This table holds the calculated transverse speed of sound and static permittivity of 9 crystals that contain magnesium. The calculations were done in Quantum ESPRESSO at the PBEsol level.

| crystal | structure | transverse speed of sound (km/s) | static relative permittivity |
|---|---|---|---|
| LiMgAlF6 | P312 | 4.110 | 5.9 |
| MgO | zinc blende | 4.038 | 6.0 |
| MgTe | zinc blende | 1.755 | 7.9 |
| MgTe | wurtzite | 1.716 | 8.0 |
| K2MgZnF6 | Fm-3m | 3.364 | 8.0 |
| MgZn3Se4 | I-42m | 2.221 | 9.4 |
| Mg4SiPbO8 | F-43m | 3.633 | 11.5 |
| Mg2C | antifluorite | 5.732 | 16.9 |
| MgZrAlIr | F-43m | 2.752 | 37.4 |

The transverse speed of sound is highest for Mg2C (5.732 km/s) and lowest for MgTe (wurtzite) (1.716 km/s). Knowing the static permittivity of a crystal here does not tell you much about its transverse speed of sound. A similar static permittivity does not guarantee a similar transverse speed of sound. MgTe (zinc blende) and K2MgZnF6 have 7.9 and 8.0, but 1.755 km/s and 3.364 km/s.